Here we turn to 12 crystals of space group P2/m, whose shear modulus and mean nearest-neighbour distance were calculated with rigid-ion Morse. All calculations were made in LAMMPS 22 Jul 2025, and the table below sets out the results.

| crystal | shear modulus (GPa) | mean nearest-neighbour distance (Å) |
|---|---|---|
| Li2CoGeO4 | 68.96 | 1.964 |
| Mg4SiSnO8 | 76.13 | 1.932 |
| SiSn3O8 | 115.02 | 1.940 |
| Zr3GeO8 | 119.50 | 2.008 |
| Zr2GeSnO8 | 122.19 | 1.988 |
| GeSn3O8 | 123.34 | 1.980 |
| Si2GeSnO8 | 125.50 | 1.827 |
| SiGeSn2O8 | 129.16 | 1.877 |
| TiSi3O8 | 130.71 | 1.818 |
| SiGe2SnO8 | 133.91 | 1.857 |
| Si3GeO8 | 145.47 | 1.825 |
| SiGe3O8 | 156.50 | 1.860 |

The shear modulus tends to run against the mean nearest-neighbour distance. Crystals whose mean nearest-neighbour distance is larger mostly show a lower shear modulus, though not in every case. Zr3GeO8 is an exception: its mean nearest-neighbour distance is larger than that of Li2CoGeO4 (2.008 Å against 1.964 Å), yet its shear modulus is higher, 119.50 GPa against 68.96 GPa. Of all the crystals in the table, Zr3GeO8 has the largest mean nearest-neighbour distance, 2.008 Å, and TiSi3O8 the smallest, 1.818 Å.